Calculated formation energy and density of states near the Fermi level of crystals of space group Pm

This table collects the calculated formation energy and density of states near the Fermi level of 9 crystals of space group Pm. The unnamed code serves for all calculations, which use r2SCAN.

<table>
<tr><th>crystal</th><th>formation energy (eV/atom)</th><th>DOS within 0.2 eV of the Fermi level (states/eV per atom)</th></tr>
<tr><td>CuPb3Te2Se2</td><td>-0.366</td><td>0.51</td></tr>
<tr><td>Nb3Ru3Si2GeSn</td><td>-0.296</td><td>0.49</td></tr>
<tr><td>Ni2PdPtSi2Ge2</td><td>-0.430</td><td>0.34</td></tr>
<tr><td>Ni3PtSi2Ge2</td><td>-0.418</td><td>0.30</td></tr>
<tr><td>AlCu3Ag3Sn</td><td>0.035</td><td>0.28</td></tr>
<tr><td>NiPdPt2Si4</td><td>-0.592</td><td>0.27</td></tr>
<tr><td>Pt3RuSiGe3</td><td>-0.519</td><td>0.18</td></tr>
<tr><td>PdIrSiGe</td><td>-0.533</td><td>0.18</td></tr>
<tr><td>Si7C</td><td>0.171</td><td>0.05</td></tr>
</table>

Of all entries, Si7C shows the highest formation energy, at 0.171 eV/atom, while NiPdPt2Si4 shows the lowest formation energy, at -0.592 eV/atom. We find no clear trend linking the formation energy to the density of states near the Fermi level across these crystals. The 4 crystals that contain platinum have a mean formation energy of -0.490 eV/atom, and the remaining ones a mean formation energy of -0.198 eV/atom.